Computed band gap, electron affinity and ionisation energy, single layers

For 9 single layers, the band gap, electron affinity and ionisation energy below were calculated with HSE06 in VASP. A separate method, PBE, was used to relax the structures first.

| crystal | band gap (eV) | electron affinity (eV) | ionisation energy (eV) |
|---|---|---|---|
| BiSbSeS2 | 1.17 | 5.008 | 6.180 |
| ZrHfSe4 | 1.22 | 4.908 | 6.124 |
| Hf2SeS3 | 1.70 | 4.882 | 6.584 |
| InGeBiSe4 | 1.18 | 4.851 | 6.035 |
| LiScCl4 | 4.65 | 4.163 | 8.816 |
| In8TeSe4S3 | 2.30 | 4.153 | 6.457 |
| PbBr2 | 3.64 | 4.040 | 7.677 |
| CaCdBr4 | 4.58 | 3.693 | 8.269 |
| CuCl | 3.31 | 3.566 | 6.878 |

The band gap ranges from 1.17 eV for BiSbSeS2 to 4.65 eV for LiScCl4. Where the ionisation energy is higher, the band gap tends to be larger as well. Compare BiSbSeS2 and ZrHfSe4: BiSbSeS2 has the higher ionisation energy (6.180 eV, 6.124 eV), but the smaller band gap (1.17 eV, 1.22 eV). The mean band gap is 1.51 eV among the 5 crystals that contain selenium and 4.04 eV among the rest.